**Table of maximum atomic spin moment and density of states near the Fermi level for films that contain oxygen**

For 6 films that contain oxygen, the table gives the maximum atomic spin moment and density of states near the Fermi level as calculated with r2SCAN in VASP 6.6.1.

\begin{tabular}{lrrrr}
\hline
crystal & crystal structure & film & max. spin moment of an atom (μB) & DOS within 0.2 eV of the Fermi level (states/eV per atom) \\
\hline
NbCrO4(100) & I-4m2 & 5.8 Å & 2.81 & 0.088 \\
CrO2(100) & P4\_2/mnm & 6.6 Å & 2.48 & 0.384 \\
CoPtO2(11-20) & R-3m & 8.4 Å & 2.22 & 0.350 \\
Sr2CrO4(001) & I4/mmm & 12.6 Å & 1.98 & 0.453 \\
VO2(101) & P4\_2/mnm & 9.5 Å & 1.54 & 0.274 \\
Sr2VO4(001) & I4/mmm & 18.9 Å & 1.01 & 0.322 \\
\hline
\end{tabular}

Of all entries, Sr2CrO4(001) shows the highest density of states near the Fermi level (0.453 states/eV per atom), while NbCrO4(100) shows the lowest density of states near the Fermi level (0.088 states/eV per atom). We see no clear link between the density of states near the Fermi level and the maximum atomic spin moment here.